# Volume per atom, band gap and density across crystals with the zinc-blende structure

I ran PBEsol+D3 calculations in SIESTA on 12 crystals with the zinc-blende structure, and the table below collects their volume per atom, band gap and density. The mean atomic mass needs no calculation. It is fixed by the formula.

```json
[
  {"crystal": "InSb", "volume per atom (Å³)": 34.49, "mean atomic mass (u)": 118, "band gap (eV)": 0.000, "density (g/cm³)": 5.69},
  {"crystal": "InAs", "volume per atom (Å³)": 28.04, "mean atomic mass (u)": 95, "band gap (eV)": 0.000, "density (g/cm³)": 5.62},
  {"crystal": "AlN", "volume per atom (Å³)": 10.42, "mean atomic mass (u)": 20, "band gap (eV)": 3.181, "density (g/cm³)": 3.26},
  {"crystal": "MgO", "volume per atom (Å³)": 12.09, "mean atomic mass (u)": 20, "band gap (eV)": 3.419, "density (g/cm³)": 2.77},
  {"crystal": "CuI", "volume per atom (Å³)": 25.45, "mean atomic mass (u)": 95, "band gap (eV)": 1.634, "density (g/cm³)": 6.21},
  {"crystal": "ZnS", "volume per atom (Å³)": 19.14, "mean atomic mass (u)": 49, "band gap (eV)": 2.432, "density (g/cm³)": 4.23},
  {"crystal": "MgSe", "volume per atom (Å³)": 25.95, "mean atomic mass (u)": 52, "band gap (eV)": 2.719, "density (g/cm³)": 3.30},
  {"crystal": "AlP", "volume per atom (Å³)": 20.46, "mean atomic mass (u)": 29, "band gap (eV)": 1.425, "density (g/cm³)": 2.35},
  {"crystal": "CdS", "volume per atom (Å³)": 24.27, "mean atomic mass (u)": 72, "band gap (eV)": 1.261, "density (g/cm³)": 4.94},
  {"crystal": "AlAs", "volume per atom (Å³)": 22.92, "mean atomic mass (u)": 51, "band gap (eV)": 1.406, "density (g/cm³)": 3.69},
  {"crystal": "CdO", "volume per atom (Å³)": 16.22, "mean atomic mass (u)": 64, "band gap (eV)": 0.000, "density (g/cm³)": 6.57},
  {"crystal": "BN", "volume per atom (Å³)": 5.90, "mean atomic mass (u)": 12, "band gap (eV)": 4.391, "density (g/cm³)": 3.49}
]
```

- Of all entries, InSb shows the largest volume per atom, 34.49 Å³. At the other end is BN, with 5.90 Å³.
- On the whole, the volume per atom follows the mean atomic mass: a higher mean atomic mass mostly comes with a larger volume per atom.
- CdS and MgSe do not fit the tendency. With 72 u against 52 u, CdS has the higher mean atomic mass, while its volume per atom of 24.27 Å³ is smaller than the 25.95 Å³ of MgSe.
- The series AlN 10.42 Å³, AlP 20.46 Å³, AlAs 22.92 Å³ varies a single element down its group. The volume per atom rises throughout.